### Crystals that contain tellurium: effective electron mass and minimum direct gap

The table lists the effective electron mass and minimum direct gap of 9 crystals that contain tellurium, calculated with r2SCAN+rVV10 in VASP 6.6.1.

| crystal | structure | electron mass (mₑ) | minimum direct gap (eV) |
|---|---|---|---|
| Y2Ge2Te5 | P-3m1 | 0.744 | 1.0 |
| W4Te7Se | Pm | 0.616 | 0.9 |
| Pb4TeSe2S | Pm | 0.344 | 0.6 |
| GeSnTeSe | Pmc2_1 | 0.235 | 0.8 |
| Ge4Te3Se | Pmc2_1 | 0.204 | 0.6 |
| GeAs4Te6S | P-3m1 | 0.185 | 0.4 |
| Ga2TeSe | P3m1 | 0.130 | 0.8 |
| GeBiSbTe4 | C2/m | 0.109 | 0.6 |
| Cd3Te2Se | Imm2 | 0.087 | 1.0 |

Minimum direct gap and effective electron mass do not appear to be related in any clear way here. Among these crystals, Y2Ge2Te5 has the largest effective electron mass (0.744 mₑ) and Cd3Te2Se the smallest effective electron mass (0.087 mₑ). Calculations of this kind do not show whether all of these crystals can be made, and some of them exist only on paper.